**Results for crystals of three elements: shear modulus, density, elastic constant C33 and elastic constant C13**

For 18 crystals of three elements, the shear modulus, density, elastic constant C33 and elastic constant C13 were calculated with Stillinger-Weber using LAMMPS 22 Jul 2025, and the results are given below.

| crystal | structure | shear modulus (GPa) | density (g/cm³) | C33 (GPa) | C13 (GPa) |
|---|---|---|---|---|---|
| Hg4Te3Se | P3m1 | 15.2 | 8.14 | 69 | 31.9 |
| Hg5Te4Se | R3m | 15.1 | 8.13 | 68 | 31.6 |
| Hg8SeS7 | P3m1 | 23.4 | 7.77 | 104 | 47.1 |
| ZnHg3Te4 | P-4m2 | 15.4 | 7.57 | 60 | 36.1 |
| HgCdTe2 | R3m | 17.1 | 6.97 | 70 | 28.8 |
| Cd3Hg5S8 | P3m1 | 29.9 | 6.62 | 113 | 42.4 |
| Zn3HgTe4 | P6_3mc | 19.2 | 6.36 | 77 | 35.2 |
| CdHgS2 | P6_3mc | 32.4 | 6.27 | 115 | 39.9 |
| Cd4HgSe5 | R3m | 28.4 | 6.25 | 97 | 31.2 |
| Zn6HgTe7 | R3m | 19.0 | 6.06 | 78 | 34.8 |
| Cd3Te2Se | I-4m2 | 22.7 | 5.84 | 70 | 34.1 |
| Cd6TeSe5 | P3m1 | 28.1 | 5.78 | 96 | 29.6 |
| ZnCdSe2 | P-4m2 | 29.5 | 5.55 | 88 | 40.9 |
| Zn2HgS3 | P6_3mc | 27.0 | 5.51 | 127 | 64.4 |
| Cd2TeS | I-42d | 26.9 | 5.49 | 76 | 34.0 |
| Cd2SeS | P3m1 | 35.9 | 5.32 | 112 | 30.1 |
| Zn5TeS4 | R3m | 34.9 | 4.44 | 131 | 72.3 |
| Zn2CdS3 | P3m1 | 34.5 | 4.40 | 132 | 54.7 |

Cd2SeS had the highest shear modulus in the table (35.9 GPa), and Hg5Te4Se had the lowest shear modulus (15.1 GPa). A higher shear modulus generally went together with a higher elastic constant C33. ZnCdSe2 and Hg8SeS7 did not follow this tendency. ZnCdSe2 had the higher shear modulus of the two (29.5 GPa against 23.4 GPa), but its elastic constant C33 of 88 GPa was lower than the 104 GPa of Hg8SeS7. The shear modulus of Zn2HgS3 (27.0 GPa) was close to that of Cd2TeS (26.9 GPa). Their elastic constant C33, however, was clearly different, at 127 GPa and 76 GPa.